The table below lists density and volume per atom for 10 crystals of two elements. All values were calculated with PBE in VASP 6.6.1.

| crystal | density (g/cm³) | volume per atom (Å³) |
|---|---|---|
| TaBr5 (P4/mmm) | 3 | 52.5 |
| Ca5O (P6/mmm) | 1 | 41.6 |
| GeI (Cmcm) | 4 | 41.4 |
| InSe (P-6m2) | 5 | 33.0 |
| NaS6 (P6/mmm) | 2 | 27.1 |
| Mg3Se (Cu3Au type) | 3 | 22.1 |
| GaP2 (P-3m1) | 3 | 20.9 |
| Co2S (antifluorite) | 7 | 11.3 |
| ZrC7 (P-43m) | 4 | 8.2 |
| TiH5 (P1) | 2 | 7.9 |

Density and volume per atom don't seem to be related here in any clear way. Take the mean atomic mass in u and divide it by the volume per atom in Å³. Multiply by 1.6605. That gives the density in g/cm³. The density of Co2S is the highest here, 7 g/cm³. The density of Ca5O is the lowest, 1 g/cm³.